Crystals of three elements: degree of spin polarisation near the Fermi level, net spin moment per atom and density of states near the Fermi level

Below are degree of spin polarisation near the Fermi level, net spin moment per atom and density of states near the Fermi level of 9 crystals of three elements. None of the values is measured. They were computed in FLEUR with PBEsol. The structures were relaxed beforehand with PBE. Unlike the other columns, the mean atomic mass is taken from the formula.

| crystal | structure | degree of spin polarisation (%) | net moment per atom (μB) | DOS within 0.2 eV of the Fermi level (states/eV per atom) | mean atomic mass (u) |
|---|---|---|---|---|---|
| VMnBi2 | P-3m1 | 45.9 | 1.4 | 0.966 | 131 |
| CoNi2Pt | C2/m | 72.1 | 0.9 | 1.296 | 93 |
| Ru4SiGe | P-6m2 | 25.6 | 0.2 | 1.375 | 84 |
| Co3NiRu4 | P4/mmm | 35.6 | 0.7 | 1.638 | 80 |
| ZrNbMn | Imma | 6.9 | 0.0 | 0.870 | 80 |
| Zr2Co3Ni | R-3m | 24.1 | 0.2 | 1.253 | 70 |
| MnGaCo2 | Heusler | 67.5 | 1.0 | 0.604 | 61 |
| Mn6ZnGe | P4/mmm | 39.5 | 1.3 | 1.270 | 58 |
| Mn3Fe2Ni5 | P4/mmm | 62.7 | 2.0 | 0.949 | 57 |

The net spin moment per atom and the degree of spin polarisation near the Fermi level tend to rise together. Crystals with a larger net spin moment per atom mostly have a higher degree of spin polarisation near the Fermi level. VMnBi2 and CoNi2Pt form an exception. VMnBi2 has a larger net spin moment per atom (1.4 μB against 0.9 μB). Its degree of spin polarisation near the Fermi level is lower all the same (45.9 % against 72.1 %). No crystal here exceeds CoNi2Pt in degree of spin polarisation near the Fermi level, at 72.1 %. None falls below ZrNbMn, at 6.9 %.